## Defect formation energy and outward shift of the neighbours in ruthenium vacancies, computed values

Below are defect formation energy and outward shift of the neighbours for 10 ruthenium vacancies. All numbers come from PET-OMat-S calculations run in UPET.

| crystal | crystal structure | defect | defect formation energy (eV) | mean outward shift of neighbours (Å) |
|---|---|---|---|---|
| GaRu | CsCl type | Ru vacancy, cell of 31 atoms | 0.42 | -0.014 |
| ThRu2 | I4_1/amd | Ru vacancy, +1% biaxial strain in the (001) plane, cell of 23 atoms | 1.03 | -0.036 |
| ThRu2Ge2 | I4/mmm | Ru vacancy, cell of 24 atoms | 1.24 | -0.247 |
| Ru2Si | Pnma | Ru vacancy (site 2 of 2), cell of 23 atoms | 1.61 | -0.030 |
| FeRuS4 | P2/m | Ru vacancy, +1.5% biaxial strain in the (010) plane, cell of 23 atoms | 2.03 | 0.007 |
| PtRu2 | Immm | Ru vacancy, cell of 26 atoms | 2.27 | 0.004 |
| Ta6NbCu2Ru5 | Pm | Ru vacancy (site 1 of 5), cell of 27 atoms | 2.32 | -0.034 |
| Ru | fcc | Ru vacancy, cell of 26 atoms | 2.48 | 0.029 |
| RuO2 | P4_2/mnm | Ru vacancy, cell of 23 atoms | 2.80 | 0.190 |
| Nb7Ru | I4/mmm | Ru vacancy, cell of 31 atoms | 2.91 | 0.005 |

Sorting by outward shift of the neighbours puts the crystals roughly, but not strictly, in order of rising defect formation energy. Not every pair fits. The Ru vacancy in GaRu has -0.014 Å for the outward shift of the neighbours and the Ru vacancy in ThRu2Ge2 has -0.247 Å, but the defect formation energy of the Ru vacancy in GaRu (0.42 eV) is lower than that of the Ru vacancy in ThRu2Ge2 (1.24 eV). Likewise for the Ru vacancy in FeRuS4 against the Ru vacancy in Ta6NbCu2Ru5: the outward shift of the neighbours of the Ru vacancy in FeRuS4 is larger, 0.007 Å against -0.034 Å, yet its defect formation energy is lower, 2.03 eV against 2.32 eV. At 0.190 Å, the outward shift of the neighbours of the Ru vacancy in RuO2 is the largest in the set, while the Ru vacancy in ThRu2Ge2 sits at the bottom with -0.247 Å.

For these neutral defects, energies are taken with atoms exchanged with the pure elements.